Table of crystals of three elements with computed minimum optical phonon frequency and formation energy

For 18 crystals of three elements, we calculated minimum optical phonon frequency and formation energy with MACE-MPA-0 as implemented in MACE, and the results are collected below.

```
crystal       structure  min. optical phonon at Γ (cm⁻¹)  formation energy (eV/atom)
Ta2Nb3As5          C2/m                              -41                       -0.29
Al2NiB6            C2/m                               69                        0.00
NbMoSi             P3m1                               89                        0.06
CuAgSn2            Pmm2                               31                        0.13
CoAgRu2          P6/mmm                             -151                        1.15
LaGeAs            I-4m2                               36                       -0.81
Zr2Ti3N5           C2/m                              114                       -1.71
MnAlCo2         Heusler                              219                       -0.38
HfTi2N3           P-3m1                              117                       -1.78
Fe4Si3Ge             R3                              156                       -0.39
Al2GaAs3           P3m1                               62                       -0.44
SnSeO5             Pnma                             -118                       -1.02
GaAl3N4            P3m1                              127                       -1.23
Mg4As2Se         P4/mmm                               32                       -0.55
Hf3NbO8            Cmmm                             -182                       -3.37
SrHfO3           I4/mcm                              -79                       -3.55
SrHfO2              R3m                               77                       -2.59
HfSeO      half-Heusler                              116                       -1.62
```

In this table, the minimum optical phonon frequency and the formation energy show no clear relation to each other. The 5 crystals that contain hafnium have a mean formation energy of -2.58 eV/atom, and the others one of -0.42 eV/atom. Of all entries, CoAgRu2 has the highest formation energy, at 1.15 eV/atom, and SrHfO3 the lowest, at -3.55 eV/atom.

The phonon table uses a common convention, where imaginary frequencies are written with a minus sign. Such a frequency means the structure cannot stay stable in this form.